# A look at band gaps in crystals of space group P-4m2

For 8 crystals of space group P-4m2, we calculated the band gaps with SCAN, using GPAW, and gathered the results in the table. The crystal structures were relaxed beforehand with PBE, a different method from the one used for these values. The mean atomic mass is simply worked out from the formula, not calculated like the other properties.

| crystal | mean atomic mass (u) | band gap (eV) |
|---|---|---|
| Li2FeCoP2 | 31.8 | 0.000 |
| Li2HfCoP2 | 52.2 | 0.000 |
| MnHgTe2 | 127.7 | 0.822 |
| Zr3HfS8 | 59.1 | 1.233 |
| GaAlP2 | 39.7 | 1.926 |
| HfSnO4 | 60.2 | 2.280 |
| Zr3HfO8 | 48.3 | 4.730 |
| ZrHfO4 | 55.6 | 4.846 |

Knowing the mean atomic mass of a crystal here tells you little about its band gap. On average, the band gap is 3.952 eV for the 3 crystals that contain oxygen and 0.796 eV for the others.